# Crystals of space group P-4m2 and their calculated volume per atom and elastic constant C11

The values in the table come from MACE-MPA-0 calculations in MACE 0.3.16 and give the volume per atom and elastic constant C11 of 14 crystals of space group P-4m2. Some of these crystals exist only on paper, and calculations of this kind do not show which of them can be made.

\begin{tabular}{lrr}
\hline
crystal & volume per atom (Å³) & C11 (GPa) \\
\hline
Cs2K3CuTeO2 & 33.9 & 32 \\
HgPbTe2 & 43.3 & 37 \\
Cs2Sr2Br3Cl3 & 40.5 & 45 \\
ZrSnS4 & 22.2 & 59 \\
In2SbP & 31.2 & 80 \\
RbScZnN2 & 19.5 & 96 \\
TaSi3Ge4 & 22.3 & 98 \\
AlIn5P6 & 25.6 & 123 \\
SiGe3 & 22.4 & 143 \\
Sc2Al3Pd3 & 16.6 & 145 \\
Fe2Co2Ni7Cu & 11.2 & 274 \\
Co4Ni3Mo & 11.4 & 323 \\
V3Ga2Fe3C2 & 11.5 & 363 \\
NbVO4 & 10.3 & 375 \\
\hline
\end{tabular}

Crystals with a larger volume per atom tend to have a lower elastic constant C11, though the relation is not strict. An exception is AlIn5P6: its volume per atom of 25.6 Å³ is larger than that of ZrSnS4 (22.2 Å³), while its elastic constant C11 of 123 GPa is higher than that of ZrSnS4 (59 GPa). The elastic constant C11 is highest for NbVO4, at 375 GPa, and lowest for Cs2K3CuTeO2, at 32 GPa.